**Computed change in volume per atom and distance to the site's neighbours of selected point defects in crystals that contain zirconium**

Listed here are 10 point defects in crystals that contain zirconium with their change in volume per atom and distance to the site's neighbours. The values were calculated with PBE, using Quantum ESPRESSO.

```
crystal     crystal structure                                               defect  change in volume (%)  mean distance to neighbours (Å)
Zr                       Cmcm  12.5% Ca, −1.5% biaxial strain in the (10-10) plane                   2.2                             3.23
Zr6CuBi2                P-62m                                             5.56% Hf                   0.0                             3.22
ZrHfW4                  F-43m                           Ti-doped, cell of 24 atoms                  -0.7                             3.18
ZrTe                NiAs type                           Br-doped, cell of 36 atoms                  -0.7                             2.92
Zr2FeRuSe2                R3m                                               25% As                   0.1                             2.80
ZrAs                 P6_3/mmc                                                25% P                  -2.7                             2.60
Zr2Hf3C5                 R-3m                           Sc-doped, cell of 30 atoms                   0.1                             2.35
ZrHfO4                  I-4m2                           Bi-doped, cell of 30 atoms                   2.5                             2.23
BaZrO3       cubic perovskite                           Bi-doped, cell of 40 atoms                   1.5                             2.22
ZrTiPb2O6                I4mm                           Al-doped, cell of 40 atoms                  -1.0                             1.83
```

The change in volume per atom and the distance to the site's neighbours show no clear relation in this table. Of the crystals listed, Bi-doped ZrHfO4 has the largest change in volume per atom, at 2.5 %, and ZrAs with 25% P the smallest, at -2.7 %.